We computed the maximum atomic spin moment, volume per atom, formation energy and band gap on the k-point mesh of 9 crystals that contain lithium at the PBE+U level in VASP 6.6.1, and the table gathers the values. Gaps under 0.1 eV are given as zero.

| crystal | max. spin moment of an atom (μB) | volume per atom (Å³) | formation energy (eV/atom) | gap on the k-point mesh (eV) |
|---|---|---|---|---|
| Li2Cr6AgO12 (P-3) | 2.74 | 10.1 | −2.09 | 0.0 |
| Li2NiAgO3 (Pm) | 1.72 | 11.0 | −1.23 | 0.0 |
| Li4Mn3Cr3O12 (F222) | 3.61 | 9.7 | −2.17 | 0.0 |
| Li3Mn2AuO4 (Fddd) | 4.36 | 12.3 | −1.59 | 0.6 |
| Li2EuGaF7 (Imma) | 6.74 | 12.7 | −3.32 | 2.1 |
| Li2Ta2NiO7 (Cmcm) | 1.80 | 11.4 | −2.69 | 2.5 |
| BaLiVF6 (P-31c) | 1.89 | 15.6 | −3.59 | 2.6 |
| CaLiVF6 (P-31c) | 1.89 | 13.0 | −3.59 | 2.6 |
| LiHf2MnF11 (Cm) | 4.69 | 14.2 | −3.84 | 5.1 |

As a rule, though not a strict one, the volume per atom increases along with the band gap on the k-point mesh. The trend does not hold for Li2Ta2NiO7 and Li3Mn2AuO4. Although the band gap on the k-point mesh of Li2Ta2NiO7 is larger (2.5 eV versus 0.6 eV), its volume per atom (11.4 Å³) is smaller than that of Li3Mn2AuO4 (12.3 Å³). Averaged over the 5 crystals that contain oxygen, the volume per atom is 10.9 Å³. For the remaining crystals it is 13.9 Å³. It should be kept in mind that calculations like these do not show whether each of these crystals can be made, and some have so far existed only on paper.